### Computed minimum direct gaps of crystals that contain carbon

I ran AM05 calculations in Quantum ESPRESSO 7.5 for 10 crystals that contain carbon, and the table gives their minimum direct gaps. Before these calculations, I relaxed the crystal structures with PBEsol. The mean atomic mass is fixed by the formula of each crystal, so it is not an output of the calculations.

```
crystal	structure	mean atomic mass (u)	minimum direct gap (eV)
Si2CO6	C2	18.24	6.391
MgCO3	R-3c	16.86	5.625
CaMgC2O6	R-3	18.44	5.465
CaCO3	R-3c	20.02	5.125
CaZnC2O6	R-3	22.55	4.965
CaCdC2O6	R-3	27.25	4.369
CaPbC2O6	R-3	36.73	4.222
GeC3O8	C2	19.72	4.203
Sn2CO6	C2	38.38	1.681
K2PdC2	P-3m1	41.73	1.430
```

The minimum direct gap and the mean atomic mass tend to move in opposite directions in this set. Against this trend, CaZnC2O6 has a mean atomic mass of 22.55 u, which is higher than the 19.72 u of GeC3O8, although its minimum direct gap of 4.965 eV is larger than the 4.203 eV of GeC3O8. At the top of the minimum direct gap range is Si2CO6 with 6.391 eV, and at the bottom is K2PdC2 with 1.430 eV. A pair with almost equal minimum direct gap is CaPbC2O6 and GeC3O8, at 4.222 eV and 4.203 eV. Their mean atomic mass differs clearly, at 36.73 u and 19.72 u.